14 crystals of four elements were calculated with PBE in CP2K. The table gives their effective electron mass and volume per atom. The mean atomic mass is not a calculated result. It follows from the formula. Volumes from PBE tend to come out slightly larger than measured ones, which makes the densities slightly too low.

```json
[
  {"crystal": "Hf2SiGeO8 (I-4)", "electron mass (mₑ)": 1.2, "volume per atom (Å³)": 10.2, "mean atomic mass (u)": 48.81},
  {"crystal": "ZrTiPb2O6 (P4mm)", "electron mass (mₑ)": 0.9, "volume per atom (Å³)": 14.4, "mean atomic mass (u)": 64.95},
  {"crystal": "LiZnAsO4 (I-4)", "electron mass (mₑ)": 0.5, "volume per atom (Å³)": 13.5, "mean atomic mass (u)": 30.18},
  {"crystal": "RbLi6BiO6 (R-3m)", "electron mass (mₑ)": 0.5, "volume per atom (Å³)": 11.5, "mean atomic mass (u)": 30.86},
  {"crystal": "ZnAl2SiN4 (Pm)", "electron mass (mₑ)": 0.3, "volume per atom (Å³)": 10.7, "mean atomic mass (u)": 25.43},
  {"crystal": "Sr2TiPbO6 (P4/mmm)", "electron mass (mₑ)": 0.3, "volume per atom (Å³)": 14.2, "mean atomic mass (u)": 52.63},
  {"crystal": "ScAlIn2O6 (P-6m2)", "electron mass (mₑ)": 0.3, "volume per atom (Å³)": 12.3, "mean atomic mass (u)": 39.76},
  {"crystal": "ZnHgSiS4 (I-4)", "electron mass (mₑ)": 0.2, "volume per atom (Å³)": 23.3, "mean atomic mass (u)": 60.33},
  {"crystal": "Ge2BiSbSe5 (Cm)", "electron mass (mₑ)": 0.2, "volume per atom (Å³)": 28.7, "mean atomic mass (u)": 96.76},
  {"crystal": "ZnCdGe2O6 (R3)", "electron mass (mₑ)": 0.2, "volume per atom (Å³)": 11.3, "mean atomic mass (u)": 41.90},
  {"crystal": "K2SnPbBr6 (P4/mmm)", "electron mass (mₑ)": 0.2, "volume per atom (Å³)": 42.1, "mean atomic mass (u)": 88.35},
  {"crystal": "AlGaInN3 (Cm)", "electron mass (mₑ)": 0.2, "volume per atom (Å³)": 12.8, "mean atomic mass (u)": 42.26},
  {"crystal": "AlGaInN3 (P3m1)", "electron mass (mₑ)": 0.1, "volume per atom (Å³)": 12.9, "mean atomic mass (u)": 42.26},
  {"crystal": "ZnCd2HgS4 (P3m1)", "electron mass (mₑ)": 0.1, "volume per atom (Å³)": 24.8, "mean atomic mass (u)": 77.38}
]
```

The volume per atom ranges from 10.2 Å³ for Hf2SiGeO8 to 42.1 Å³ for K2SnPbBr6. Where the mean atomic mass is higher, the volume per atom is usually larger too.

Counterexample: Hf2SiGeO8, mean atomic mass 48.81 u, volume per atom 10.2 Å³, against LiZnAsO4, mean atomic mass 30.18 u, volume per atom 13.5 Å³. The mean atomic mass is higher for Hf2SiGeO8, the volume per atom smaller. For the remaining entries the mean volume per atom is 22.2 Å³, against 12.5 Å³ for the 7 that contain oxygen.